### Computed values for crystals of space group Pm that contain selenium: Young's modulus, maximum zone-centre phonon frequency without LO shift and bulk modulus

The following table contains the Young's modulus, maximum zone-centre phonon frequency without LO shift and bulk modulus of 12 crystals of space group Pm that contain selenium. None of the values are measured. They were obtained from calculations with MACE-MPA-0 in MACE 0.3.16.

| crystal | Young's modulus (GPa) | max. phonon at Γ, no LO shift (cm⁻¹) | bulk modulus (GPa) |
|---|---|---|---|
| TiNbTe2Se2 | 36 | 272 | 19.40 |
| Ga4Te2SeS | 36 | 304 | 33.63 |
| Cd4Te2SeS | 37 | 235 | 38.30 |
| Mg2Hg2TeSe3 | 38 | 237 | 39.51 |
| MgHg5Se3S3 | 38 | 298 | 43.67 |
| MgCd5Se3S3 | 39 | 312 | 45.27 |
| Mg4TeSe2S | 43 | 295 | 44.02 |
| MgZnCd2Se4 | 44 | 250 | 44.22 |
| ZnBeCd2Se4 | 53 | 455 | 51.60 |
| ZrHfTi2Se8 | 67 | 217 | 57.42 |
| MgZn5Se3S3 | 68 | 336 | 58.81 |
| La8Se3S3N4 | 75 | 477 | 56.98 |

The Young's modulus and the bulk modulus tend to rise together: most crystals with a higher Young's modulus also have a higher bulk modulus. A case that does not fit is that of Mg4TeSe2S and MgCd5Se3S3. The Young's modulus is 43 GPa for Mg4TeSe2S and 39 GPa for MgCd5Se3S3, and the bulk modulus is 44.02 GPa and 45.27 GPa, so the crystal with the higher Young's modulus here has the lower bulk modulus.

Of the crystals listed, 5 contain tellurium. Their mean Young's modulus is 38 GPa, while the mean for all others is 55 GPa. A clear trend appears in the series MgZn5Se3S3 68 GPa, MgCd5Se3S3 39 GPa, MgHg5Se3S3 38 GPa. Here a single element moves down its group, and the Young's modulus becomes smaller each time.